Results: maximum zone-centre phonon frequency without LO shift and density of crystals of space group F222

The values of maximum zone-centre phonon frequency without LO shift and density shown here for 12 crystals of space group F222 come from SevenNet-l3i5 calculations carried out in SevenNet 0.13.0.

```
crystal     max. phonon at Γ, no LO shift (cm⁻¹)  density (g/cm³)
Na4VAlO6                                     650            3.446
NbAl4Mo                                      344            5.198
VAlCu4O6                                     571            5.950
VAlAg4O6                                     608            6.679
Al4WMo                                       355            6.913
TiVGe4                                       329            6.943
MoSiGe                                       324            7.433
TiTaSi2Ge2                                   390            7.693
TiWSi2Ge2                                    370            7.980
ScTaGe4                                      298            8.198
TiPtSi                                       311            9.830
Cd2AuPtPb2                                   150           11.836
```

There is a general tendency here: where the maximum zone-centre phonon frequency without LO shift is higher, the density is usually lower. Comparing TiTaSi2Ge2 and NbAl4Mo shows an exception. The maximum zone-centre phonon frequency without LO shift is higher for TiTaSi2Ge2 (390 cm⁻¹) than for NbAl4Mo (344 cm⁻¹). The density, however, is higher for TiTaSi2Ge2 (7.693 g/cm³) than for NbAl4Mo (5.198 g/cm³).